Table of minimum direct gaps for crystals that contain oxygen

In the table, 19 crystals that contain oxygen are given with their minimum direct gaps, which were obtained from r2SCAN calculations in VASP. Prior to these calculations, the structures were relaxed with PBEsol. The mean atomic mass column is obtained from the formula alone, not from the calculations.

```json
[
  {"crystal": "Sr2TiSnO6", "structure": "I4/m", "minimum direct gap (eV)": 3.54, "mean atomic mass (u)": 43.78},
  {"crystal": "BaCaTi2O6", "structure": "Fm-3m", "minimum direct gap (eV)": 2.24, "mean atomic mass (u)": 36.91},
  {"crystal": "Ba2ZrTiO6", "structure": "P4mm", "minimum direct gap (eV)": 2.92, "mean atomic mass (u)": 50.97},
  {"crystal": "Sr2ZrTiO6", "structure": "I4/m", "minimum direct gap (eV)": 3.20, "mean atomic mass (u)": 41.03},
  {"crystal": "Nb2O5", "structure": "Pmm2", "minimum direct gap (eV)": 2.44, "mean atomic mass (u)": 37.97},
  {"crystal": "SiGe2CN4O2", "structure": "P1", "minimum direct gap (eV)": 4.47, "mean atomic mass (u)": 27.34},
  {"crystal": "TiSi3O8", "structure": "C2/m", "minimum direct gap (eV)": 2.21, "mean atomic mass (u)": 21.68},
  {"crystal": "Cd3Pb5O8", "structure": "Imm2", "minimum direct gap (eV)": 1.76, "mean atomic mass (u)": 93.83},
  {"crystal": "NaGeNO", "structure": "Pca2_1", "minimum direct gap (eV)": 3.50, "mean atomic mass (u)": 31.41},
  {"crystal": "WO3", "structure": "Pbcm", "minimum direct gap (eV)": 1.51, "mean atomic mass (u)": 57.96},
  {"crystal": "BaHf2PbO6", "structure": "Pmm2", "minimum direct gap (eV)": 4.24, "mean atomic mass (u)": 79.75},
  {"crystal": "Ba2LaTaO6", "structure": "Fm-3m", "minimum direct gap (eV)": 4.07, "mean atomic mass (u)": 69.05},
  {"crystal": "HfTiPb2O6", "structure": "I4mm", "minimum direct gap (eV)": 3.00, "mean atomic mass (u)": 73.68},
  {"crystal": "KLaZr2O6", "structure": "P4/mmm", "minimum direct gap (eV)": 3.79, "mean atomic mass (u)": 45.64},
  {"crystal": "HfO2", "structure": "Pbca", "minimum direct gap (eV)": 4.56, "mean atomic mass (u)": 70.16},
  {"crystal": "NbBiO4", "structure": "P-4m2", "minimum direct gap (eV)": 1.07, "mean atomic mass (u)": 60.98},
  {"crystal": "LiMn3CrO8", "structure": "P-1", "minimum direct gap (eV)": 0.63, "mean atomic mass (u)": 27.06},
  {"crystal": "Li4I2O", "structure": "I4/mmm", "minimum direct gap (eV)": 5.28, "mean atomic mass (u)": 42.51},
  {"crystal": "ZrTiSi2O8", "structure": "I-4m2", "minimum direct gap (eV)": 3.11, "mean atomic mass (u)": 26.94}
]
```

Of all crystals in the table, LiMn3CrO8 has the smallest minimum direct gap (0.63 eV) and Li4I2O the largest (5.28 eV). When the minimum direct gap and the mean atomic mass are compared across the table, no consistent relation is found.